### Minimum direct gaps across crystals that contain niobium

Here are minimum direct gaps for 9 crystals that contain niobium. None of these are measured. They were calculated with LDA in FLEUR. Before these calculations, the structures had been relaxed with r2SCAN. Unlike the other columns, the mean atomic mass is not computed. The formula gives it.

```
crystal             minimum direct gap (eV)  mean atomic mass (u)
LiNbO3 (R-3c)                           2.6                  29.6
K2NbVO6 (Fm-3m)                         0.5                  31.8
Sr2ScNbO6 (I4/m)                        3.0                  40.9
Sc2TaNbO8 (P2)                          3.7                  41.0
NbN (I4_1md)                            0.6                  53.5
CsNbO3 (Amm2)                           4.2                  54.8
Ba2YNbO6 (Fm-3m)                        3.0                  55.2
ScNbPb2O6 (P4/mmm)                      1.4                  64.8
Ta3NbN4 (C2)                            0.7                  86.5
```

The largest minimum direct gap in the table belongs to CsNbO3. The smallest belongs to K2NbVO6. Knowing the mean atomic mass of a crystal here does not help to guess its minimum direct gap. These calculations do not show whether all of these crystals can be made. Some exist only on paper.